For 7 crystals that contain zirconium, the table gives the band gap and effective hole mass as calculated with r2SCAN in VASP. The crystal structures were relaxed beforehand with PBEsol, a different method from the one used for these values.

| crystal | band gap (eV) | hole mass (mₑ) |
|---|---|---|
| Sr2ZrHfO6 (P4/m) | 4.025 | 1.24 |
| ZrSiO4 (I4_1/amd) | 5.304 | 2.39 |
| ZrHfGe2O8 (I-4m2) | 4.932 | 2.42 |
| ZrSnPb2O6 (Pmm2) | 2.775 | 0.65 |
| Ba3ZrTi2O9 (P-3m1) | 2.608 | 1.22 |
| ZrHfSi2O8 (Amm2) | 3.562 | 1.49 |
| BaZrHfPbO6 (I-4) | 3.864 | 1.19 |

Looking at the effective hole mass column, the largest value belongs to ZrHfGe2O8 (2.42 mₑ) and the smallest to ZrSnPb2O6 (0.65 mₑ). In most cases, a crystal with a larger band gap also has a larger effective hole mass. Sr2ZrHfO6 goes against this tendency. Its band gap is larger than that of ZrHfSi2O8 (4.025 eV against 3.562 eV), yet its effective hole mass, 1.24 mₑ, is smaller than the 1.49 mₑ of ZrHfSi2O8.